The following table gives 8 crystals that contain oxygen together with their formation energy and net spin moment per atom, as obtained from PBEsol calculations run in VASP. Unlike the other columns, the mean atomic mass needs no calculation of this kind, since it is fixed by the formula.

| crystal | mean atomic mass (u) | formation energy (eV/atom) | net moment per atom (μB) |
|---|---|---|---|
| Zn4Cd3CuO8 (Cm) | 49 | -1.14 | 0.06 |
| CrCoBi2O6 (P4mm) | 62 | -1.34 | 0.30 |
| BaYCuRuO5 (P4mm) | 52 | -2.01 | 0.04 |
| TiMnFeO5 (Amm2) | 30 | -2.07 | 0.00 |
| Ca2CrNiO6 (P4/mmm) | 29 | -2.10 | 0.08 |
| Ba2LaRuO6 (P-1) | 61 | -2.50 | 0.30 |
| TiTaO4 (Pmn2_1) | 49 | -2.95 | 0.06 |
| GdLuO3 (P-3m1) | 76 | -3.55 | 1.40 |

If you sort the table by net spin moment per atom, you will find that a larger net spin moment per atom generally means a higher mean atomic mass. Look at Ca2CrNiO6 and BaYCuRuO5 to see that the rule is not strict: Ca2CrNiO6 has a larger net spin moment per atom (0.08 μB against 0.04 μB), but a lower mean atomic mass (29 u against 52 u). GdLuO3 stands out with the largest net spin moment per atom in the table (1.40 μB), while the smallest net spin moment per atom belongs to TiMnFeO5 (0.00 μB).